### Crystals of three elements: Fermi velocity and maximum atomic spin moment

We use the unnamed code with r2SCAN to calculate the Fermi velocity and maximum atomic spin moment of 11 crystals of three elements. The table shows the results. Before these calculations, we relax the crystal structures with PBE.

```
crystal           mean Fermi velocity (×10⁵ m/s)  max. spin moment of an atom (μB)
Al2CoCu (P4/mmm)                            7.49                             0.766
MnAl2Ag (P4/mmm)                            6.03                             2.834
MnAl2Cu (P4/mmm)                            5.60                             2.891
Co2CuAg (P4mm)                              4.17                             1.964
NiAgRu (Fmm2)                               4.14                             1.224
FeCoNi2 (P4/mmm)                            3.99                             3.071
Fe2CoPt (Immm)                              3.92                             3.066
Fe2CoNi (Cm)                                3.57                             2.930
FeNiPt (I4mm)                               3.48                             3.255
Fe2NiPt (C2/m)                              3.39                             3.076
MnCoRu2 (Imm2)                              3.00                             3.215
```

FeNiPt has the largest maximum atomic spin moment in the table (3.255 μB), and Al2CoCu has the smallest maximum atomic spin moment (0.766 μB). The Fermi velocity and the maximum atomic spin moment mostly move in opposite directions: a higher Fermi velocity usually comes with a smaller maximum atomic spin moment. Compared with NiAgRu, MnAl2Ag goes against the trend. It has a higher Fermi velocity, 6.03 ×10⁵ m/s instead of 4.14 ×10⁵ m/s, and still its maximum atomic spin moment of 2.834 μB is larger than the 1.224 μB of NiAgRu. Taking the 3 crystals that contain copper as one group, we obtain a mean maximum atomic spin moment of 1.874 μB. The other crystals give 2.834 μB.